**A survey of point defects in crystals that contain zirconium by calculated maximum gap near the Fermi level, maximum atomic spin moment, distance to the site's neighbours and change in volume per atom**

The table below collects the calculated maximum gap near the Fermi level, maximum atomic spin moment, distance to the site's neighbours and change in volume per atom of 9 point defects in crystals that contain zirconium, obtained with PBEsol in the unnamed code.

| crystal | crystal structure | defect | max. gap near the Fermi level (eV) | max. spin moment of an atom (μB) | mean distance to neighbours (Å) | change in volume (%) |
|---|---|---|---|---|---|---|
| ZrHfSi2O8 | Cm | 12.5% V | 1.967 | 0.66 | 1.94 | 1.31 |
| ZrHfTi2O8 | Cmm2 | 25% V | 1.424 | 0.74 | 1.94 | -0.77 |
| ZrSiO4 | I4_1/amd | Bi-doped, cell of 48 atoms | 2.527 | 0.17 | 2.03 | 3.67 |
| ZrHfO4 | P-4m2 | 25% Bi | 3.155 | 0.12 | 2.21 | 3.32 |
| ZrO2 | Pca2_1 | 12.5% Cd | 3.758 | 0.26 | 2.30 | 1.76 |
| BaZr2SnO6 | Pmm2 | Au-doped, cell of 40 atoms | 2.116 | 0.18 | 2.33 | 0.85 |
| BaZrO3 | cubic perovskite | 4.17% P | 1.373 | 0.43 | 2.43 | 2.66 |
| SrZrO3 | Pnma | 4.17% P | 1.651 | 0.44 | 2.45 | 3.14 |
| Ba4Zr3O10 | I4/mmm | Cs-doped, cell of 34 atoms | 3.143 | 0.24 | 2.97 | 1.22 |

A larger maximum gap near the Fermi level is, for the most part, accompanied by a smaller maximum atomic spin moment. An exception appears with ZrO2 with 12.5% Cd and Bi-doped ZrSiO4. Although ZrO2 with 12.5% Cd has the larger maximum gap near the Fermi level (3.758 eV against 2.527 eV), its maximum atomic spin moment of 0.26 μB is larger than the 0.17 μB of Bi-doped ZrSiO4.